Work function, maximum atomic spin moment and density of states near the Fermi level of films with (100) faces, calculated values

Calculations with revPBE in SIESTA 5.4.2 supply the work function, maximum atomic spin moment and density of states near the Fermi level of the 8 films with (100) faces shown below. The crystal structures had previously been relaxed with PBEsol, and these calculations were made on the relaxed structures.

| crystal | crystal structure | film | work function (eV) | max. spin moment of an atom (μB) | DOS within 0.2 eV of the Fermi level (states/eV per atom) |
|---|---|---|---|---|---|
| CrNi3(100) | I4/mmm | 3.5 Å | 4.3 | 3.05 | 1.38 |
| NiCu(100) | C2/m | 4.0 Å | 4.9 | 0.26 | 1.17 |
| Fe4Ni(100) | C2/m | 5.7 Å | 3.6 | 2.97 | 0.99 |
| FeCoNi(100) | I4mm | 6.1 Å | 3.8 | 3.00 | 0.96 |
| ZrTiCoSi2(100) | I-4m2 | 7.5 Å | 3.6 | 0.78 | 0.68 |
| SrFe2O3(100) | Cmmm | 7.7 Å | 2.5 | 3.36 | 0.64 |
| TiNbO4(100) | I-4m2 | 3.9 Å | 3.6 | 0.00 | 0.37 |
| NbFeO4(100) | Cmmm | 13.0 Å | 5.6 | 3.82 | 0.37 |

For the crystals listed, knowledge of the density of states near the Fermi level gives little indication of the work function.